This memo covers 6 point defects in crystals that contain nitrogen. For each one the table gives maximum atomic spin moment and maximum gap near the Fermi level, as calculated with LAK in VASP 6.6.1. We did not relax the structures in this step. That had already been done with r2SCAN.

```
crystal   crystal structure                                      defect  max. spin moment of an atom (μB)  max. gap near the Fermi level (eV)
AlBN2                  P3m1                 B vacancy, cell of 35 atoms                               0.5                               3.694
Si2N2O               Cmc2_1                 N vacancy, cell of 29 atoms                               0.2                               1.820
Si3Ge3N8                 Cc   N vacancy (site 6 of 8), cell of 27 atoms                               0.2                               1.740
AlN             zinc blende                  Ge-doped, cell of 32 atoms                               0.3                               1.618
Hf3Si3N8                 C2   N vacancy (site 4 of 4), cell of 27 atoms                               0.4                               1.365
Si2GeN4                  P1  N vacancy (site 6 of 16), cell of 27 atoms                               0.3                               1.104
```

The largest maximum gap near the Fermi level in the table belongs to the B vacancy in AlBN2, at 3.694 eV, and the smallest to the N vacancy in Si2GeN4, at 1.104 eV. Knowing the maximum atomic spin moment of a crystal here tells you little about its maximum gap near the Fermi level.